GPAW was used with r2SCAN to calculate the density of states near the Fermi level and work function of the 13 films with (010) faces tabulated below. Before these calculations, all geometries had been optimised using PBE.

```
crystal       crystal structure    film  DOS within 0.2 eV of the Fermi level (states/eV per atom)  work function (eV)
TiNbAl6(010)               C2/m   7.7 Å                                                      0.579                 4.4
CuAg2Sn(010)             P2_1/m   4.6 Å                                                      0.431                 4.4
WMo(010)                   Cmmm  18.0 Å                                                      0.590                 4.7
NbW(010)                   Cmmm  13.7 Å                                                      0.763                 4.7
TiVSi4(010)                P2/c  16.9 Å                                                      0.597                 3.8
CoNiAs2(010)               Pnnm  12.5 Å                                                      0.573                 5.1
WMo3Si8(010)               Immm  11.8 Å                                                      0.271                 4.6
VMoH(010)                    Cm   4.7 Å                                                      0.828                 3.9
HfTiSi2(010)             P2_1/m   7.4 Å                                                      0.515                 3.8
W3SiGe5(010)               Fmm2  21.2 Å                                                      0.438                 4.4
CoWP(010)                  Pnma   5.6 Å                                                      0.848                 4.9
MoP2(010)                Cmc2_1  22.5 Å                                                      0.196                 4.9
TiIrSi2(010)             Pmc2_1  14.0 Å                                                      0.568                 4.8
```

Of the crystals in the table, 4 contain titanium. Their mean work function is 4.2 eV, whereas the others average 4.6 eV. The work function of a crystal here gives little indication of its density of states near the Fermi level.